This file holds mean nearest-neighbour distances for 9 crystals that contain strontium. The values come from PET-OMat-S calculations run in UPET. The column for mean atomic mass is taken from the formula. No calculation was needed for it.

```
crystal              mean nearest-neighbour distance (Å)  mean atomic mass (u)
SrRh2 (cubic Laves)                               2.9021                    98
SrSn2P2 (P-3m1)                                   2.7592                    77
SrZn3Ga (I4mm)                                    2.7501                    71
Sr2ZrPbO6 (P4/mmm)                                2.2664                    57
Sr2ZnN2 (I4/mmm)                                  2.1239                    54
Sr2FeO3 (Immm)                                    2.1845                    47
SrNiO2 (Cmcm)                                     2.0541                    45
Sr2TiNbO6 (P4/mmm)                                2.1509                    41
Sr3Mg3N4 (P2/m)                                   2.2032                    39
```

The table shows a trend. Where the mean atomic mass is higher, the mean nearest-neighbour distance is mostly larger. Compare Sr2ZnN2 and Sr3Mg3N4. Sr2ZnN2 has the higher mean atomic mass, 54 u against 39 u. But its mean nearest-neighbour distance is smaller, 2.1239 Å against 2.2032 Å. The mean nearest-neighbour distance is largest for SrRh2 and smallest for SrNiO2. The values are 2.9021 Å and 2.0541 Å.